The table below lists the density of states near the Fermi level, distance to the site's neighbours and change in volume per atom of 7 point defects in crystals that contain copper, calculated with r2SCAN in VASP 6.6.1.

| crystal | crystal structure | defect | DOS within 0.4 eV of the Fermi level (states/eV per atom) | mean distance to neighbours (Å) | change in volume (%) |
|---|---|---|---|---|---|
| KCu4Se3 | P4/mmm | Ba-doped, cell of 32 atoms | 0.39 | 3.40 | -0.3 |
| MgCu4Sn | F-43m | Ga-doped, cell of 24 atoms | 0.18 | 2.93 | -0.2 |
| Al4Cu | I4/mmm | 5% Ge | 0.31 | 2.77 | 0.7 |
| Al2Cu | I4/mcm | 6.25% V | 0.36 | 2.56 | 0.8 |
| Al2CuRh | Pmm2 | Zn-doped, cell of 24 atoms | 0.29 | 2.63 | 1.1 |
| Al3Cu4Ru3 | Pm | 12.5% Pd | 0.56 | 2.67 | 1.8 |
| AlCu | P-1 | 20% Ag | 0.20 | 2.68 | 5.8 |

The highest density of states near the Fermi level in the table belongs to Al3Cu4Ru3 with 12.5% Pd, at 0.56 states/eV per atom. The lowest belongs to Ga-doped MgCu4Sn, at 0.18 states/eV per atom. Comparing the distance to the site's neighbours with the density of states near the Fermi level across the table reveals no clear pattern.